Table of densities of states near the Fermi level for crystals of space group P-6m2

I calculated the densities of states near the Fermi level of 8 crystals of space group P-6m2 with PBEsol, using CP2K, and collect the results in the table below. The structures used here had been relaxed with r2SCAN+D3(BJ) in advance. Unlike the other columns, the mean atomic mass is not a result of the calculations but is fixed by the formula.

```
crystal    mean atomic mass (u)  DOS within 0.2 eV of the Fermi level (states/eV per atom)
Ga2CdSiO6                  37.6                                                      0.065
ZnGa2GeO6                  37.3                                                      0.067
HfZnGa2O6                  47.9                                                      0.111
Ga2CuSiO6                  32.7                                                      0.219
HfWTe2Se2                 129.2                                                      0.355
NbMoSe2S2                  68.5                                                      0.541
NbReSe2S2                  83.5                                                      0.666
NbPtSe2S2                  85.0                                                      0.674
```

At 0.674 states/eV per atom, the density of states near the Fermi level of NbPtSe2S2 is the highest in the table. The lowest density of states near the Fermi level, 0.065 states/eV per atom, belongs to Ga2CdSiO6. Crystals with a higher mean atomic mass tend to have a higher density of states near the Fermi level as well, although the trend is not strict. This does not hold for Ga2CdSiO6 and Ga2CuSiO6. Although Ga2CdSiO6 has the higher mean atomic mass (37.6 u against 32.7 u), its density of states near the Fermi level (0.065 states/eV per atom) is lower than that of Ga2CuSiO6 (0.219 states/eV per atom). The mean density of states near the Fermi level is 0.627 states/eV per atom among the 3 crystals that contain niobium and 0.163 states/eV per atom among those that do not.